## Density of states near the Fermi level, volume per atom and density for a set of crystals that contain aluminium

Below are density of states near the Fermi level, volume per atom and density of 19 crystals that contain aluminium. They come from r2SCAN calculations run in GPAW.

| crystal | structure | DOS within 0.2 eV of the Fermi level (states/eV per atom) | volume per atom (Å³) | density (g/cm³) |
|---|---|---|---|---|
| Ta3Nb3Al2 | Pmm2 | 1.292 | 17.44 | 10.42 |
| TaAl | CsCl type | 0.905 | 16.56 | 10.42 |
| AlCo | P2_13 | 0.876 | 11.82 | 6.03 |
| ZrAlNi2 | Heusler | 0.769 | 14.07 | 6.95 |
| Ti3AlC | Pm-3m | 0.572 | 14.52 | 4.18 |
| BaAlPb | P-6m2 | 0.489 | 33.89 | 6.07 |
| Al2WMo | C2/m | 0.482 | 15.19 | 9.12 |
| Al2Co | I4/mmm | 0.474 | 12.58 | 4.97 |
| BaAlSn | P-6m2 | 0.451 | 32.62 | 4.80 |
| Ba3Al2Si2 | Immm | 0.398 | 31.82 | 3.89 |
| ZnAl | CsCl type | 0.327 | 15.51 | 4.94 |
| Li2AlAg | F-43m | 0.306 | 15.52 | 3.98 |
| AlCu3 | Cu3Au type | 0.285 | 12.15 | 7.44 |
| AlIr | CsCl type | 0.265 | 13.48 | 13.50 |
| Al3CuRh | P-3m1 | 0.239 | 15.16 | 5.42 |
| TiAl6Mo | C2/m | 0.199 | 15.18 | 4.18 |
| AlB2P2N | P3m1 | 0.194 | 11.24 | 3.07 |
| Al4AsPN2 | I-42m | 0.120 | 15.26 | 3.29 |
| AlBSb2 | R3m | 0.017 | 23.62 | 4.94 |

The volume per atom and the density of states near the Fermi level show no clear relation in this table. For the volume per atom, AlB2P2N marks the low end of the table and BaAlPb the high end.